Calculated values only: distance to the site's neighbours and maximum gap near the Fermi level of 8 iridium-doped crystals, obtained with the unnamed plane-wave code at the r2SCAN+D3(BJ) level.

```
crystal  crystal structure                      defect  mean distance to neighbours (Å)  max. gap near the Fermi level (eV)
WSe2              P6_3/mmc  Ir-doped, cell of 24 atoms                           2.5651                               0.220
MoSe2             P6_3/mmc  Ir-doped, cell of 24 atoms                           2.5319                               0.392
ZnS                 P6_3mc  Ir-doped, cell of 48 atoms                           2.3524                               0.641
SnSe2            CdI2 type  Ir-doped, cell of 27 atoms                           2.5004                               0.812
SnS2                 Fd-3m  Ir-doped, cell of 24 atoms                           2.3732                               1.159
Ta2O5                 Cmmm  Ir-doped, cell of 28 atoms                           1.9495                               1.171
LiNbO3                 R3c  Ir-doped, cell of 40 atoms                           1.9608                               1.489
SiO2                rutile  Ir-doped, cell of 48 atoms                           1.9364                               3.412
```

Crystals with a larger distance to the site's neighbours mostly have a smaller maximum gap near the Fermi level, though not in every case. Compare Ir-doped SnSe2 with Ir-doped ZnS. The distance to the site's neighbours of Ir-doped SnSe2 is 2.5004 Å, that of Ir-doped ZnS 2.3524 Å, and yet the maximum gap near the Fermi level of Ir-doped SnSe2 (0.812 eV) is larger than that of Ir-doped ZnS (0.641 eV). The 3 crystals that contain oxygen have a mean maximum gap near the Fermi level of 2.024 eV. The others average 0.645 eV. Similar distance to the site's neighbours, different maximum gap near the Fermi level: Ir-doped Ta2O5 has 1.9495 Å and 1.171 eV, Ir-doped SiO2 has 1.9364 Å and 3.412 eV.